The table below lists the calculated density of states near the Fermi level and Fermi velocity of 6 crystals of two elements, obtained with LDA in GPAW 26.7.0 with local orbitals. Structural relaxation was not part of these runs: it had been done before with PBE+D3(BJ). Only the mean atomic mass was obtained without calculation, simply from the formula.

```
crystal	DOS within 0.2 eV of the Fermi level (states/eV per atom)	mean atomic mass (u)	mean Fermi velocity (×10⁵ m/s)
VTe2 (CdI2 type)	0.9	102	2.76
VSe2 (CdI2 type)	0.8	70	3.04
VS2 (CdI2 type)	0.7	38	3.38
WS3 (ReO3 type)	0.7	70	5.23
TaSe2 (CdI2 type)	0.5	113	5.61
ZrTe2 (CdI2 type)	0.3	115	5.47
```

At the top of the range stands TaSe2, with a Fermi velocity of 5.61 ×10⁵ m/s. At the bottom stands VTe2, with 2.76 ×10⁵ m/s. Next, set Fermi velocity against density of states near the Fermi level. On the whole, the crystals with a higher Fermi velocity are those with a lower density of states near the Fermi level. Against the tendency, TaSe2 combines a higher Fermi velocity than ZrTe2 (5.61 ×10⁵ m/s against 5.47 ×10⁵ m/s) with a density of states near the Fermi level that is higher (0.5 states/eV per atom against 0.3 states/eV per atom). Going down a group for a single element gives the series VS2 3.38 ×10⁵ m/s, VSe2 3.04 ×10⁵ m/s, VTe2 2.76 ×10⁵ m/s, along which the Fermi velocity decreases at every step.